Results for films with (100) faces: surface energy, electron affinity, ionisation energy and minimum direct gap

Calculations with PBE, carried out in Quantum ESPRESSO, gave the surface energy, electron affinity, ionisation energy and minimum direct gap of 9 films with (100) faces shown in the table.

| crystal | crystal structure | film | surface energy (J/m²) | electron affinity (eV) | ionisation energy (eV) | minimum direct gap (eV) |
|---|---|---|---|---|---|---|
| BaLaGaO4(100) | I4mm | 7.9 Å | 0.78 | 2.3 | 4.4 | 2.156 |
| Pb5Te2Se3(100) | C2/m | 19.4 Å | 0.33 | 4.1 | 4.7 | 0.565 |
| CdPbTe2(100) | Pmn2_1 | 4.6 Å | 0.11 | 4.1 | 5.1 | 1.162 |
| In2Se3(100) | Imm2 | 10.4 Å | 0.29 | 4.5 | 5.6 | 1.151 |
| Nb2O5(100) | C2/m | 19.4 Å | 0.61 | 4.4 | 5.9 | 1.974 |
| HfTiO4(100) | C2/m | 10.2 Å | 0.92 | 3.7 | 6.0 | 2.577 |
| SrCaTi2O6(100) | I-42m | 8.2 Å | 0.88 | 3.6 | 6.1 | 2.431 |
| Al2O3(100) | Pbcn | 3.5 Å | 1.43 | 3.1 | 6.1 | 3.055 |
| TiO2(100) | Pbcn | 6.9 Å | 1.05 | 5.3 | 7.8 | 2.530 |

With 1.43 J/m², Al2O3(100) showed the highest surface energy of all entries. At the other end, the surface energy of CdPbTe2(100) was 0.11 J/m². The surface energy tended to be higher where the minimum direct gap was larger, with some exceptions. An exception was CdPbTe2(100), whose minimum direct gap of 1.162 eV exceeded the 0.565 eV of Pb5Te2Se3(100), while its surface energy of 0.11 J/m² was lower than the 0.33 J/m² of Pb5Te2Se3(100). The 6 crystals that contain oxygen had a mean surface energy of 0.95 J/m², compared with 0.24 J/m² for the remainder.